Below are 12 films that contain vanadium. For each one, the table shows the work function and maximum atomic spin moment that come out of our PBEsol calculations in VASP 6.6.1.

```
crystal           crystal structure                    film  work function (eV)  max. spin moment of an atom (μB)
VGeO4(100)                     Cmmm                   6.3 Å               6.077                             0.945
TiVO4(100)                     Cmmm                  12.9 Å               5.716                             0.941
ZrVSe4(010)                      Pc                   6.3 Å               5.300                             1.046
V3Mo3S2O10(010)                   –  10 Å, S at the surface               5.131                             0.708
V8Pd5Pt5(001)                     –  7 Å, Pt at the surface               4.813                             0.384
NbVIr2(101)                       –   9 Å, V at the surface               4.731                             1.009
Hf3V2Ni5Si5(110)                  –  10 Å, V at the surface               4.681                             1.093
V3P2S(10-10)                      –   8 Å, S at the surface               4.381                             0.306
Ta5V3Pd(100)                      –  10 Å, V at the surface               3.690                             1.862
Zr5Ti3V2(100)                     –   8 Å, V at the surface               3.475                             1.791
V2O3(0001)                     R-3c                   4.7 Å               3.240                             1.888
VF2(001)                     rutile                   8.1 Å               2.512                             2.763
```

The maximum atomic spin moment runs from 0.306 μB for V3P2S(10-10) up to 2.763 μB for VF2(001). If we compare any two crystals, the one with the larger maximum atomic spin moment most often has the smaller work function. ZrVSe4(010) breaks this: its maximum atomic spin moment is 1.046 μB against 0.306 μB for V3P2S(10-10), so it has the larger maximum atomic spin moment, yet its work function of 5.300 eV is larger than the 4.381 eV of V3P2S(10-10).